### Table of distance to the site's neighbours and change in volume per atom for point defects in crystals that contain cadmium

Below are 12 point defects in crystals that contain cadmium. Their distance to the site's neighbours and change in volume per atom come from calculations with PET-MAD-S 1.6 in UPET.

| crystal | crystal structure | defect | mean distance to neighbours (Å) | change in volume (%) |
|---|---|---|---|---|
| Mg3Zn4CdS8 | Pm | 12.5% Al | 2.3026 | 0.17 |
| Zn4CdS5 | I-4m2 | 12.5% Li | 2.3808 | 0.33 |
| Zn2CdSe3 | P6_3mc | Li-doped, cell of 36 atoms | 2.5271 | 0.33 |
| CdHgTeSe | Pmm2 | 12.5% Sb | 2.7288 | -0.09 |
| Mg2Cd3Te5 | R3m | Li-doped, cell of 30 atoms | 2.7486 | -0.79 |
| Cd2TeSe | R3m | In-doped, cell of 28 atoms | 2.7530 | 0.36 |
| Cd3SeS2 | Cm | Te-doped, cell of 36 atoms | 2.7734 | 1.16 |
| CdHg2Te3 | C2 | 16.7% Cl | 2.7894 | -4.44 |
| CdPd5As | P4/mmm | 20% Zn | 2.8177 | -0.11 |
| Cd2SeS | R-3m | 25% Br | 2.9191 | 0.85 |
| CdPb3Te4 | R-3m | Cu-doped, cell of 32 atoms | 2.9745 | -1.60 |
| Cd2Pb3Te5 | C2/m | 16.7% In | 3.1202 | 0.39 |

Of all the crystals, Te-doped Cd3SeS2 has the largest change in volume per atom (1.16 %). CdHg2Te3 with 16.7% Cl has the smallest change in volume per atom (-4.44 %). The change in volume per atom does not tell us much about the distance to the site's neighbours in this table. There is no clear pattern.